# Table of density of states near the Fermi level and defect formation energy for arsenic vacancies in crystals that contain arsenic

Each row gives one of 14 arsenic vacancies in crystals that contain arsenic, with the density of states near the Fermi level and defect formation energy calculated with PBE in Quantum ESPRESSO.

```
crystal      crystal structure                                                                 defect  DOS within 0.4 eV of the Fermi level (states/eV per atom)  defect formation energy (eV)
AlGaAsN                   P3m1                   As vacancy (next to 3 Al and 1 Ga), cell of 31 atoms                                                       0.14                          1.09
Ga3InSb2As2                 Pm                   As vacancy (next to 3 Ga and 1 In), cell of 31 atoms                                                       0.19                          1.70
Ga2SbAs                    R3m                                           As vacancy, cell of 27 atoms                                                       0.25                          2.49
LaAs                 rock salt                                           As vacancy, cell of 31 atoms                                                       0.30                          0.02
NiAs2                     Pa-3                                           As vacancy, cell of 23 atoms                                                       0.38                          1.90
WMoAsP3                     Cm                                           As vacancy, cell of 35 atoms                                                       0.45                          1.33
SrPd2As2                I4/mmm                                           As vacancy, cell of 24 atoms                                                       0.46                          1.45
ZrAs                 rock salt                                           As vacancy, cell of 31 atoms                                                       0.54                          0.43
Ti2GaAs3                 P-6m2                             As vacancy (6-fold site), cell of 23 atoms                                                       0.58                          3.24
SrNi2As2                I4/mmm  As vacancy, +1.2% biaxial strain in the (001) plane, cell of 24 atoms                                                       0.58                          1.73
Ni2SbAs                  P-6m2                                           As vacancy, cell of 31 atoms                                                       0.59                          1.46
NiAs                 NiAs type                                           As vacancy, cell of 31 atoms                                                       0.61                          0.84
Zr5Bi3As              P6_3/mcm                                           As vacancy, cell of 35 atoms                                                       0.62                          1.32
BaTi2As2O               P4/mmm                                           As vacancy, cell of 23 atoms                                                       0.68                          2.55
```

The As vacancy in BaTi2As2O has the highest density of states near the Fermi level in the table (0.68 states/eV per atom). The lowest belongs to the As vacancy in AlGaAsN (0.14 states/eV per atom). The density of states near the Fermi level and the defect formation energy vary here without a clear connection. A near match in density of states near the Fermi level (0.58 states/eV per atom for the As vacancy in Ti2GaAs3, 0.59 states/eV per atom for the As vacancy in Ni2SbAs) comes with a clear gap in defect formation energy (3.24 eV against 1.46 eV). The defects carry no charge, and the energies assume exchange of atoms with the pure elements.